## Table of electron affinity, band gap and ionisation energy for films that contain aluminium

The table below lists the electron affinity, band gap and ionisation energy of 10 films that contain aluminium, as I calculated them with PBE+D4 in CP2K 2026.2. All calculations start from structures that I relaxed earlier with PBEsol.

| crystal | crystal structure | film | electron affinity (eV) | band gap (eV) | ionisation energy (eV) |
|---|---|---|---|---|---|
| GaAlN2(11-20) | P3m1 | 6.3 Å | 3.54 | 2.30 | 5.85 |
| AlGa3Sb4(010) | Cm | 10.8 Å | 4.05 | 0.49 | 4.54 |
| InAlN2(11-20) | P3m1 | 5.0 Å | 4.36 | 0.76 | 5.13 |
| Al2In3As4N(010) | R3m | 4.0 Å | 3.72 | 1.68 | 5.41 |
| Al3Ga2SbAs4(11-20) | R3m | 4.1 Å | 3.74 | 1.67 | 5.41 |
| AlCuTe2(110) | I-42d | 6.4 Å | 4.90 | 0.16 | 5.06 |
| AlN(001) | rock salt | 10.1 Å | 1.32 | 3.56 | 4.89 |
| Al2InAs2P(010) | Cm | 6.1 Å | 4.79 | 0.44 | 5.22 |
| AlGaPN(11-20) | P3m1 | 5.3 Å | 4.40 | 1.08 | 5.48 |
| Al5As3P2(100) | Imm2 | 5.9 Å | 5.25 | 0.24 | 5.49 |

The band gap and the electron affinity tend to move in opposite directions, with some exceptions. I note AlGaPN(11-20) and AlGa3Sb4(010) as one departure from the rule. The band gap of AlGaPN(11-20) (1.08 eV) is larger than that of AlGa3Sb4(010) (0.49 eV), and still its electron affinity, 4.40 eV, is larger than 4.05 eV.